For 11 films with (001) faces that contain germanium, the mean nearest-neighbour distance and surface energy were calculated with SevenNet-l3i5 in SevenNet, and the table gathers the results.

| crystal | crystal structure | film | mean nearest-neighbour distance (Å) | surface energy (J/m²) |
|---|---|---|---|---|
| Ga2Ge2O7(001) | C2/c | 4.6 Å | 1.77 | 0.91 |
| GeO2(001) | rutile | 4.4 Å | 1.79 | 2.05 |
| ZrGeO4(001) | I4_1/a | 7.9 Å | 1.85 | 0.89 |
| GeSnO4(001) | P2_1/c | 7.5 Å | 1.90 | 1.18 |
| Co2SiGe(001) | P2_1 | 17.9 Å | 2.31 | 1.59 |
| CoNiSiGe(001) | P2_1 | 9.2 Å | 2.34 | 0.78 |
| TiNiGe(001) | Pnma | 10.6 Å | 2.44 | 1.84 |
| NiRuGe2(001) | P2_1 | 4.7 Å | 2.47 | 0.87 |
| PtGe2(001) | Pnnm | 11.7 Å | 2.49 | 0.87 |
| Ta3Si5Ge(001) | C2 | 19.8 Å | 2.60 | 1.70 |
| LaTiGe2(001) | Cmcm | 8.3 Å | 2.71 | 1.02 |

In this table, mean nearest-neighbour distance and surface energy show no clear relation. No other crystal in the table reaches the surface energy of GeO2(001), 2.05 J/m², and none falls below that of CoNiSiGe(001), 0.78 J/m². The mean nearest-neighbour distance of Ga2Ge2O7(001) is 1.77 Å, almost that of GeO2(001), 1.79 Å. Their surface energies, 0.91 J/m² and 2.05 J/m², are clearly apart.